# Calculated defect formation energy and density of states near the Fermi level of point defects in crystals that contain indium

Calculated values (r2SCAN, VASP) of the defect formation energy and density of states near the Fermi level are listed for 11 point defects in crystals that contain indium.

| crystal | crystal structure | defect | defect formation energy (eV) | DOS within 0.4 eV of the Fermi level (states/eV per atom) |
|---|---|---|---|---|
| YIn5Co | P4/mmm | In-on-Y antisite, cell of 28 atoms | 3.4 | 0.4 |
| GaIn2Sb3 | P3m1 | In-on-Sb antisite (next to 4 In), cell of 24 atoms | 1.4 | 0.2 |
| In2SbP | R3m | P vacancy, cell of 27 atoms | 2.4 | 0.2 |
| LuInPd | P-62m | Pd-on-Lu antisite, cell of 27 atoms | 1.6 | 0.5 |
| InAg3 | P-3m1 | In-on-Ag antisite (next to 12 Ag), cell of 36 atoms | −0.4 | 0.3 |
| AlIn5Sb4N2 | Pm | Cu interstitial, cell of 25 atoms | 0.7 | 0.2 |
| In5CuSe8 | F-43m | In vacancy (4-fold site), cell of 27 atoms | 3.4 | 0.6 |
| Zr3AlIn2 | P4/mmm | H interstitial, cell of 25 atoms | −0.1 | 0.6 |
| Ga2In2Sb3As | R3m | As-on-In antisite (site 2 of 2), cell of 32 atoms | 1.4 | 0.1 |
| Nb15In | Pm-3m | In-on-Nb antisite (site 2 of 4), cell of 32 atoms | −0.3 | 1.0 |
| In4CuAg | I422 | Cu-on-In antisite, cell of 24 atoms | 0.7 | 0.4 |

The In-on-Nb antisite in Nb15In has the highest density of states near the Fermi level in the table, 1.0 states/eV per atom, and the As-on-In antisite in Ga2In2Sb3As the lowest, 0.1 states/eV per atom. There is no clear relation between the density of states near the Fermi level and the defect formation energy of these crystals. For the 4 crystals that contain antimony, the density of states near the Fermi level averages 0.2 states/eV per atom. For the remaining crystals it averages 0.5 states/eV per atom.

All defects are taken as neutral. The energies refer to exchange of atoms with the pure elements.